## Band gap and ionisation energy of single layers

The table lists the band gap and ionisation energy of 15 single layers, calculated with r2SCAN in VASP. The structures used here are those relaxed with PBE.

```
crystal,band gap (eV),ionisation energy (eV)
TiSe2,0.914,6.5
MgCdCl4,4.853,8.4
HfBrN,2.526,6.5
Hf2Se3S,1.068,6.0
CoSBr,0.200,6.1
BiSbI6,2.574,6.6
CaSnO2,2.230,4.0
TiBrN,0.914,6.6
CrBr3,2.106,7.0
ZrBrN,2.207,6.8
LiAlCl4,5.371,8.0
PbIF,2.731,6.9
AlGa5Te5Se,1.673,5.4
Hg2Br3Cl,3.303,7.6
CrCl3,2.653,7.7
```

In most cases, a crystal whose band gap is larger also has a higher ionisation energy. Compare CaSnO2 with TiBrN: the band gap is 2.230 eV and 0.914 eV, so CaSnO2 has the larger band gap. The ionisation energy of CaSnO2 (4.0 eV) is nevertheless lower than that of TiBrN (6.6 eV).